## Net spin moment per atom and density of states near the Fermi level for a set of crystals of three elements

For 15 crystals of three elements, we collect here the net spin moment per atom and density of states near the Fermi level as obtained from BLYP calculations carried out in VASP. Structural relaxation had been carried out beforehand with PBE, and these structures were used without change.

```
crystal	net moment per atom (μB)	DOS within 0.2 eV of the Fermi level (states/eV per atom)
CsMn2P2 (I4/mmm)	0.72	0.7
Fe2Co2Ni (R3m)	1.77	1.0
TiHI (P6_3/mmc)	0.67	1.1
Fe4Co3Ni (Im-3m)	2.07	1.1
CoIr2Ru (C2/m)	0.31	1.2
MgVHg6 (P-6m2)	0.39	0.7
CrHI (P6_3/mmc)	1.33	0.3
VHI (P6_3/mmc)	1.00	1.2
NbVO4 (I-4m2)	0.31	0.5
Co3NiPt4 (Im-3m)	1.01	1.8
MnPtSb (half-Heusler)	1.34	0.3
TiNbO4 (I-4m2)	0.11	0.6
NbMoO4 (I-4m2)	0.44	0.4
CsMn2Bi2 (I4/mmm)	1.61	1.0
CsMn2B2 (I4/mmm)	0.70	0.5
```

For the 4 entries that contain cobalt, the mean density of states near the Fermi level comes to 1.3 states/eV per atom. The other entries average 0.7 states/eV per atom. Within this table, the net spin moment per atom and the density of states near the Fermi level show no clear relation to each other.